**Films with (010) faces, mean nearest-neighbour distance, electron affinity and ionisation energy**

Here you find 11 films with (010) faces, each with its mean nearest-neighbour distance, electron affinity and ionisation energy. These numbers come from PBE calculations run in GPAW 26.7.0.

```
crystal          crystal structure    film  mean nearest-neighbour distance (Å)  electron affinity (eV)  ionisation energy (eV)
TiSiO4(010)                   Cmmm   9.5 Å                                1.841                     6.7                     7.3
BaCl2(010)                    Pnma   9.4 Å                                3.070                     1.8                     6.9
BaI2(010)                     Pnma   5.4 Å                                3.486                     2.5                     6.7
MgZn2O3(010)                  Imm2   9.8 Å                                1.944                     4.4                     6.1
Ag2GeS3(010)                Cmc2_1  10.6 Å                                2.314                     4.7                     5.6
Al3AsP2(010)                  Imm2  11.7 Å                                2.378                     4.4                     5.5
CdP2(010)                   Pna2_1   8.2 Å                                2.335                     4.1                     4.9
Ge5Te4S(010)                    Cm   8.3 Å                                2.687                     4.0                     4.8
Si3Ge5C2(010)                   Cm   7.3 Å                                2.118                     4.5                     4.8
HfTi2Si3C6(010)                 Cm   4.8 Å                                1.900                     4.1                     4.2
Ba6SiGeI4(010)                Fdd2   7.1 Å                                3.289                     2.1                     2.6
```

Of all crystals here, BaCl2(010) comes out with the smallest electron affinity, 1.8 eV. At the other end is TiSiO4(010), with 6.7 eV. Crystals with a larger electron affinity mostly have a smaller mean nearest-neighbour distance.

Ag2GeS3(010) and HfTi2Si3C6(010) go against this tendency. With an electron affinity of 4.7 eV, Ag2GeS3(010) is above HfTi2Si3C6(010) (4.1 eV), while the mean nearest-neighbour distance of Ag2GeS3(010), 2.314 Å, is larger than that of HfTi2Si3C6(010), 1.900 Å. Among the entries, 3 crystals contain barium. Their electron affinity averages 2.1 eV, and that of the other crystals 4.6 eV.